# Table of degree of spin polarisation near the Fermi level and net spin moment per atom for crystals that contain iron

The table lists degree of spin polarisation near the Fermi level and net spin moment per atom for 12 crystals that contain iron, calculated with PBE in Quantum ESPRESSO. Geometries come from an earlier relaxation with PBEsol. The mean atomic mass is taken from the formula, not computed.

| crystal | structure | degree of spin polarisation (%) | mean atomic mass (u) | net moment per atom (μB) |
|---|---|---|---|---|
| Ti4Fe2CN | P-3m1 | 6 | 41 | 0.181 |
| Mn3Fe3GeSn | P-6m2 | 25 | 65 | 1.358 |
| Fe6Ru | C2/m | 30 | 62 | 2.062 |
| Fe3Pt | Cu3Au type | 48 | 91 | 2.050 |
| Fe2CoPd | Cmcm | 58 | 69 | 1.852 |
| TiVFe2 | P4/mmm | 60 | 53 | 0.165 |
| Fe3CoNiPt | P4mm | 69 | 80 | 1.867 |
| FeCoB2 | P2_1/m | 69 | 34 | 0.255 |
| Fe3Pd | Cu3Au type | 74 | 68 | 2.096 |
| Mn2FeAuO6 | R3 | 100 | 46 | 0.100 |
| Ba2FeWO6 | Fm-3m | 100 | 61 | 0.400 |
| HfFeNO | R3m | 100 | 66 | 0.750 |

A larger net spin moment per atom generally goes with a higher mean atomic mass here, though not in every case. Not every pair fits. Although the net spin moment per atom of Fe6Ru is larger than that of Fe2CoPd (2.062 μB, 1.852 μB), its mean atomic mass, 62 u, is lower than the 69 u of Fe2CoPd. A further exception is FeCoB2 compared with TiVFe2. The net spin moment per atom of FeCoB2 (0.255 μB) is larger than that of TiVFe2 (0.165 μB), but its mean atomic mass (34 u) is lower than that of TiVFe2 (53 u). Crystals that contain oxygen (3 in the table) average 0.417 μB in net spin moment per atom, while the others average 1.321 μB.